**Point defects in crystals that contain strontium: outward shift of the neighbours and defect formation energy**

This report covers 12 point defects in crystals that contain strontium. Their outward shift of the neighbours and defect formation energy were obtained from SevenNet-l3i5 calculations carried out with SevenNet 0.13.0.

| crystal | crystal structure | defect | mean outward shift of neighbours (Å) | defect formation energy (eV) |
|---|---|---|---|---|
| SrF2 | fluorite | Sr vacancy, cell of 23 atoms | 0.30 | 1.885 |
| Sr2PdO3 | Immm | Pd vacancy, +3.6% biaxial strain in the (001) plane, cell of 29 atoms | 0.19 | 1.283 |
| BaSr2Ti3O9 | P-3m1 | O vacancy (site 1 of 2), cell of 29 atoms | 0.17 | 4.893 |
| BaSrTi2O6 | R3m | Ti vacancy (site 1 of 2), cell of 39 atoms | 0.14 | 14.181 |
| BaSrF4 | Pmn2_1 | F vacancy (next to 1 Ba and 2 Sr), cell of 23 atoms | 0.12 | 5.766 |
| BaSr7Ti8O24 | Pm-3m | O vacancy (site 2 of 2), cell of 39 atoms | 0.10 | 4.891 |
| SrHfSb2Te2 | Pmm2 | Sr-on-Te antisite (9-fold site), −0.75% biaxial strain in the (100) plane, cell of 24 atoms | 0.03 | 0.739 |
| Sr2H3I | P-3m1 | I vacancy, cell of 23 atoms | 0.00 | 2.801 |
| Sr2TaAlO6 | Fm-3m | Al-on-Ta antisite, cell of 40 atoms | -0.03 | 4.774 |
| NaSr2LaTi4O12 | P-42m | Ti-on-Sr antisite (20-fold site), cell of 40 atoms | -0.07 | 2.994 |
| Sr2TiRuO6 | I4/m | Ti-on-Sr antisite, cell of 30 atoms | -0.10 | 1.163 |
| BaSrNb2O6 | P4/mmm | O vacancy (site 2 of 3), cell of 29 atoms | -0.15 | 5.727 |

- Among these crystals, the Sr-on-Te antisite in SrHfSb2Te2 has the lowest defect formation energy, 0.739 eV, while the Ti vacancy in BaSrTi2O6 has the highest defect formation energy, 14.181 eV.
- We looked for a trend between the outward shift of the neighbours and the defect formation energy here and found none worth stating.
- Averaged over the 5 crystals that contain barium, the defect formation energy is 7.092 eV. For the remaining crystals the average is 2.234 eV.

Each defect is neutral, and its energy is counted for atoms exchanged with the pure elements.